## Computed density, maximum zone-centre phonon frequency without LO shift, Poisson's ratio and bulk modulus across crystals of space group P4/mmm that contain oxygen

Each of the 9 crystals of space group P4/mmm that contain oxygen in the table was calculated with PET-OMat-S in UPET, and the columns give the resulting density, maximum zone-centre phonon frequency without LO shift, Poisson's ratio and bulk modulus.

| crystal | density (g/cm³) | max. phonon at Γ, no LO shift (cm⁻¹) | Poisson's ratio | bulk modulus (GPa) |
|---|---|---|---|---|
| CdCoO2 | 7.0 | 453 | 0.343 | 142.90 |
| La2AlNiO6 | 6.8 | 653 | 0.247 | 174.07 |
| TeSeO2 | 4.5 | 511 | 0.226 | 57.22 |
| Sr2TiCrO6 | 5.1 | 612 | 0.254 | 156.96 |
| K2ZrWO6 | 5.4 | 778 | 0.232 | 145.50 |
| W2MoO9 | 5.9 | 945 | 0.244 | 210.68 |
| NaVSO2 | 3.3 | 445 | 0.236 | 116.64 |
| HfWO4 | 10.9 | 650 | 0.274 | 250.11 |
| K2IrMoO6 | 6.2 | 732 | 0.253 | 162.25 |

The highest density in the table belongs to HfWO4 (10.9 g/cm³), the lowest to NaVSO2 (3.3 g/cm³). Where the density is higher, the Poisson's ratio is usually higher too. Compare La2AlNiO6 and Sr2TiCrO6: the density is 6.8 g/cm³ for La2AlNiO6 and 5.1 g/cm³ for Sr2TiCrO6, yet the Poisson's ratio of La2AlNiO6, 0.247, is lower than that of Sr2TiCrO6, 0.254. The 3 crystals that contain tungsten have a mean density of 7.4 g/cm³, the others a mean of 5.5 g/cm³.